# Calculated band gaps for crystals that contain scandium

The table holds calculated band gaps. It covers 9 crystals that contain scandium. The calculations used PW91 in FLEUR. Before these calculations, the structures were relaxed with r2SCAN. Unlike the other columns, the mean atomic mass follows from the formula.

\begin{tabular}{lrr}
\hline
crystal & band gap (eV) & mean atomic mass (u) \\
\hline
ScTaRu2Si2 (Pmn2\_1) & 0.0 & 80.70 \\
Sc6GaTe2 (P-62m) & 0.0 & 66.07 \\
Sc2Zr4GaTe2 (Amm2) & 0.0 & 86.64 \\
Sc3PbB (Pm-3m) & 0.0 & 70.58 \\
Sc2AlN3 (Immm) & 0.5 & 26.49 \\
Ba2ScNbO6 (P4/mmm) & 0.6 & 50.85 \\
Sc5In2N7 (C2/m) & 0.9 & 39.46 \\
ScInO3 (R-3c) & 2.0 & 41.55 \\
Y3ScO6 (R-3) & 4.7 & 40.77 \\
\hline
\end{tabular}

There is a negative tendency. Where the band gap is larger, the mean atomic mass is mostly lower. Compare ScInO3 and Sc2AlN3. The band gap of ScInO3 is larger: 2.0 eV against 0.5 eV. But its mean atomic mass is higher: 41.55 u against 26.49 u. Of the crystals listed, 3 contain oxygen. Mean band gap: 2.4 eV. Mean for the remainder: 0.2 eV. With PW91, band gaps usually come out too small.